We calculated the minimum direct gaps of 11 crystals that contain gallium with HSE06 in the unnamed plane-wave code. The table reports the results. The structures used here come from an earlier relaxation with r2SCAN. The formula alone fixes the mean atomic mass listed in the table.

| crystal | minimum direct gap (eV) | mean atomic mass (u) |
|---|---|---|
| Ga2In5As7 (R3m) | 0.379 | 88.43 |
| Ga7Sb4As3 (Cm) | 0.656 | 85.70 |
| Ga2AgAsSe2 (I-4m2) | 0.887 | 80.03 |
| ZnGaCuSe3 (Cm) | 1.199 | 72.59 |
| GaAs (wurtzite) | 1.347 | 72.32 |
| Ga3B2As5 (R3m) | 0.784 | 60.54 |
| Ga2In3N5 (Imm2) | 1.170 | 55.39 |
| GaB2As3 (P3m1) | 1.282 | 52.68 |
| Ga2S3 (Cc) | 2.953 | 47.13 |
| LaScGa2O6 (I-42m) | 4.754 | 41.93 |
| K2GaBO4 (F-43m) | 5.186 | 27.84 |

Among these crystals, K2GaBO4 reaches the largest minimum direct gap. The crystal with the smallest minimum direct gap is Ga2In5As7. The mean atomic mass and the minimum direct gap broadly run in opposite directions.

Compare ZnGaCuSe3 with Ga3B2As5. The mean atomic mass is 72.59 u for ZnGaCuSe3 and 60.54 u for Ga3B2As5. The minimum direct gap, however, is 1.199 eV for ZnGaCuSe3 and 0.784 eV for Ga3B2As5, so it is larger for ZnGaCuSe3. A mean minimum direct gap of 0.889 eV holds for the 6 crystals that contain arsenic. The rest have a mean of 3.052 eV.